**Band gap and mean nearest-neighbour distance of films with (110) faces that contain oxygen**

This page collects band gap and mean nearest-neighbour distance for 10 films with (110) faces that contain oxygen. All values come from PBEsol calculations in the unnamed code.

```
crystal	crystal structure	film	band gap (eV)	mean nearest-neighbour distance (Å)
SiGeO4(110)	C222_1	5.0 Å	4.31	1.6598
HfSiO4(110)	I4_1/amd	7.0 Å	4.28	1.7209
Mg2As2O7(110)	C2/m	10.2 Å	3.47	1.7515
Mn2As2O7(110)	C2/m	15.7 Å	0.42	1.7684
NiCuO4(110)	Imma	6.0 Å	0.00	1.8132
IrO2(110)	rutile	9.5 Å	0.00	1.9499
MgO(110)	rock salt	22.3 Å	2.20	2.0779
Hf2SeO3(110)	–	11 Å, Se at the surface	0.00	2.1293
Ge3Se5O(110)	–	7 Å, O at the surface	0.00	2.2393
Eu3Gd2O5(110)	–	9 Å, Gd at the surface	0.00	2.3679
```

The mean nearest-neighbour distance ranges from 1.6598 Å for SiGeO4(110) to 2.3679 Å for Eu3Gd2O5(110). In most cases, a larger band gap goes together with a smaller mean nearest-neighbour distance. Compare MgO(110) with NiCuO4(110): MgO(110) has the larger band gap, 2.20 eV against 0.00 eV, while its mean nearest-neighbour distance of 2.0779 Å is larger than the 1.8132 Å of NiCuO4(110).